We report calculated longitudinal speed of sound and lattice parameter a for 9 crystals with the Heusler structure. Calculations used PBEsol in Quantum ESPRESSO.

```
crystal	longitudinal speed of sound (km/s)	a (Å)
Cs2BrCl	2.6	8.312
YInAu2	3.4	6.877
YInAg2	3.9	6.877
YScCu2	4.7	6.634
YInCu2	4.5	6.525
LiIn2Ru	4.5	6.419
ZrInCu2	4.9	6.336
TiVRu2	6.6	6.012
NbGaFe2	6.6	5.839
```

In most cases the longitudinal speed of sound is lower where the lattice parameter a is larger. Compared with LiIn2Ru, YScCu2 has a larger lattice parameter a (6.634 Å against 6.419 Å), while its longitudinal speed of sound is higher (4.7 km/s against 4.5 km/s). Moving down the group, the longitudinal speed of sound drops without interruption (YInCu2 4.5 km/s, YInAg2 3.9 km/s, YInAu2 3.4 km/s).